# Mean nearest-neighbour distance and surface energy for a set of films with (10-10) faces

This table records the mean nearest-neighbour distance and surface energy calculated for 8 films with (10-10) faces. UPET 0.3.1 was used with PET-MAD-S 1.6+D3(BJ) throughout.

| crystal | crystal structure | film | mean nearest-neighbour distance (Å) | surface energy (J/m²) |
|---|---|---|---|---|
| Mg6Te5Se(10-10) | P-3m1 | 10.7 Å | 2.72 | 0.8 |
| LiZnSb(10-10) | P6_3mc | 3.9 Å | 2.57 | 1.0 |
| GaIn5P6(10-10) | P31m | 6.2 Å | 2.46 | 0.9 |
| Ga3As2P(10-10) | P6_3mc | 3.4 Å | 2.35 | 0.6 |
| ZnS(10-10) | P6_3mc | 7.8 Å | 2.21 | 1.1 |
| GaN(10-10) | wurtzite | 11.2 Å | 1.89 | 2.1 |
| Al2GaInO6(10-10) | P-3m1 | 11.0 Å | 1.89 | 1.5 |
| Zn3Si2GeN6(10-10) | P31m | 9.4 Å | 1.77 | 1.6 |

- The mean nearest-neighbour distance ranged from 1.77 Å for Zn3Si2GeN6(10-10) to 2.72 Å for Mg6Te5Se(10-10).
- Where the surface energy was higher, the mean nearest-neighbour distance was usually smaller.
- The tendency did not hold for LiZnSb(10-10) and Ga3As2P(10-10). LiZnSb(10-10) had a surface energy of 1.0 J/m² and a mean nearest-neighbour distance of 2.57 Å, while Ga3As2P(10-10) had 0.6 J/m² and 2.35 Å, so the higher surface energy came with the larger mean nearest-neighbour distance.